### Calculated outward shift of the neighbours, density of states near the Fermi level and maximum shift of a host atom for point defects in crystals that contain oxygen

The following table gives the outward shift of the neighbours, density of states near the Fermi level and maximum shift of a host atom for 7 point defects in crystals that contain oxygen. The values are results of PBEsol calculations run in the unnamed code.

| crystal | crystal structure | defect | mean outward shift of neighbours (Å) | DOS within 0.4 eV of the Fermi level (states/eV per atom) | max. shift of a host atom (Å) |
|---|---|---|---|---|---|
| LaCu7O12 | Im-3 | O vacancy, cell of 39 atoms | 0.035 | 0.5 | 0.2 |
| CsRbOs4O12 | F-43m | Os vacancy, cell of 35 atoms | 0.164 | 0.4 | 0.5 |
| VPbO3 | P4mm | O vacancy (2-fold site), cell of 29 atoms | 0.180 | 0.4 | 0.2 |
| SrLaFe2O6 | R32 | La-on-Fe antisite, cell of 40 atoms | 0.244 | 0.4 | 0.5 |
| IrWO5 | Amm2 | O vacancy (next to 2 W), cell of 27 atoms | 0.116 | 0.4 | 0.2 |
| Hf2CO | R-3m | O vacancy, cell of 27 atoms | -0.013 | 0.3 | 0.1 |
| Sr4AlMoO8 | Cmmm | O vacancy (next to 1 Mo), cell of 27 atoms | -0.001 | 0.3 | 0.1 |

Ordering the crystals by maximum shift of a host atom shows that the outward shift of the neighbours mostly follows. Those with a larger maximum shift of a host atom usually have a larger outward shift of the neighbours. Against this tendency, the Os vacancy in CsRbOs4O12 has a larger maximum shift of a host atom than the O vacancy in VPbO3 (0.5 Å and 0.2 Å) but a smaller outward shift of the neighbours (0.164 Å and 0.180 Å). The largest outward shift of the neighbours in the table belongs to the La-on-Fe antisite in SrLaFe2O6 (0.244 Å), whereas the smallest outward shift of the neighbours is found for the O vacancy in Hf2CO (-0.013 Å).